## Computed minimum direct gaps, crystals that contain germanium

Entries: 7 crystals that contain germanium. Columns: minimum direct gaps, as calculated with HSE06@PBE in GPAW. These calculations use structures previously relaxed with PBE. The atomic mass column is taken from the formula and was not calculated.

| crystal | structure | mean atomic mass (u) | minimum direct gap (eV) |
|---|---|---|---|
| BaGeO3 | R32 | 52 | 2.4 |
| GeSiC2 | P6_3mc | 31 | 4.7 |
| GeSnO3 | C2/c | 48 | 2.7 |
| Zn2GeP2Br2 | C2 | 61 | 1.2 |
| Si3Ge | C2/m | 39 | 1.4 |
| Si3Ge2 | C2/m | 46 | 1.4 |
| HfSi4GeN8 | R3m | 34 | 2.7 |

In most cases a larger minimum direct gap comes with a lower mean atomic mass. Not every pair follows this. For GeSnO3 the minimum direct gap is 2.7 eV, for Si3Ge it is 1.4 eV, yet the mean atomic mass of GeSnO3, at 48 u, is higher than the 39 u of Si3Ge. The minimum direct gap ranges from 1.2 eV for Zn2GeP2Br2 to 4.7 eV for GeSiC2.